The table lists density, volume per atom, formation energy and band gap for 16 crystals that contain aluminium, all calculated with TPSS in VASP.

```
crystal	structure	density (g/cm³)	volume per atom (Å³)	formation energy (eV/atom)	band gap (eV)
Al2InNi3	P-3m1	7.3	13.03	-0.4349	0.00
HfAlC2	P4/mmm	8.3	11.50	-0.2069	0.00
Ba2AlOsSe6	Fm-3m	6.3	25.32	-0.8522	0.00
BeAlCo2	Heusler	6.4	10.06	-0.4256	0.00
AlGaIn2Se6	P-6m2	5.3	25.06	-0.5079	0.00
Al2Pt	antifluorite	8.0	17.32	-0.7869	0.00
Zr10AlIn6Sn	P-31m	7.4	21.87	-0.3749	0.00
AlBiAsP	P3m1	5.1	28.05	-0.1138	0.00
Al3GaFe2	C2	5.7	12.64	-0.2859	0.20
InAlN2	R3m	5.4	13.13	-0.5647	0.67
Al5InN6	P3m1	4.1	11.36	-1.1554	1.28
AlGa5N6	R3	5.6	11.43	-0.6772	2.13
AlGaO3	C2/m	4.7	10.21	-2.5005	3.39
YAlO3	P6_3/mmc	4.6	11.88	-3.3421	3.68
YAlO3	I4/mcm	5.4	10.13	-3.4246	3.69
Rb2NaAlF6	Fm-3m	3.7	14.93	-3.1842	7.27
```

The highest density in the table is that of HfAlC2 (8.3 g/cm³), the lowest that of Rb2NaAlF6 (3.7 g/cm³). Most crystals with a higher density have a smaller band gap, but the trend is not strict. The trend fails for Al3GaFe2 and AlBiAsP. Although the density of Al3GaFe2 is higher (5.7 g/cm³, against 5.1 g/cm³), its band gap is larger, at 0.20 eV against 0.00 eV. AlGaIn2Se6 and YAlO3 (I4/mcm) have nearly the same density (5.3 g/cm³ and 5.4 g/cm³) but clearly different band gaps (0.00 eV and 3.69 eV).